# Computed mean nearest-neighbour distance and electron affinity for films that contain nickel

With r2SCAN in the unnamed code, the mean nearest-neighbour distance and electron affinity were calculated for 9 films that contain nickel, and the table collects the results.

```json
[
  {"crystal": "BaNiO3(11-20)", "crystal structure": "P6_3mc", "film": "5.6 Å", "mean nearest-neighbour distance (Å)": 2.00, "electron affinity (eV)": 3.2},
  {"crystal": "SrNiO3(10-10)", "crystal structure": "P6_3mc", "film": "18.5 Å", "mean nearest-neighbour distance (Å)": 2.01, "electron affinity (eV)": 2.8},
  {"crystal": "NiAsP(010)", "crystal structure": "Pca2_1", "film": "5.6 Å", "mean nearest-neighbour distance (Å)": 2.22, "electron affinity (eV)": 4.7},
  {"crystal": "HfNiGe(110)", "crystal structure": "half-Heusler", "film": "12.3 Å", "mean nearest-neighbour distance (Å)": 2.46, "electron affinity (eV)": 4.0},
  {"crystal": "MnNiF6(11-20)", "crystal structure": "R-3", "film": "4.9 Å", "mean nearest-neighbour distance (Å)": 1.79, "electron affinity (eV)": 8.0},
  {"crystal": "YNiBi(110)", "crystal structure": "half-Heusler", "film": "13.5 Å", "mean nearest-neighbour distance (Å)": 2.71, "electron affinity (eV)": 3.5},
  {"crystal": "Y2ZnNiO6(11-20)", "crystal structure": "R-3", "film": "10.9 Å", "mean nearest-neighbour distance (Å)": 1.94, "electron affinity (eV)": 5.7},
  {"crystal": "BaNiF6(11-20)", "crystal structure": "R-3m", "film": "3.7 Å", "mean nearest-neighbour distance (Å)": 1.90, "electron affinity (eV)": 6.6},
  {"crystal": "NbNiO4(001)", "crystal structure": "P2/c", "film": "7.5 Å", "mean nearest-neighbour distance (Å)": 1.86, "electron affinity (eV)": 6.8}
]
```

Crystals with a larger electron affinity tend to have a smaller mean nearest-neighbour distance. An exception is NiAsP(010): its electron affinity is larger than that of BaNiO3(11-20) (4.7 eV against 3.2 eV), yet its mean nearest-neighbour distance is larger (2.22 Å against 2.00 Å). No crystal in the table exceeds the electron affinity of MnNiF6(11-20) (8.0 eV), and none falls below that of SrNiO3(10-10) (2.8 eV).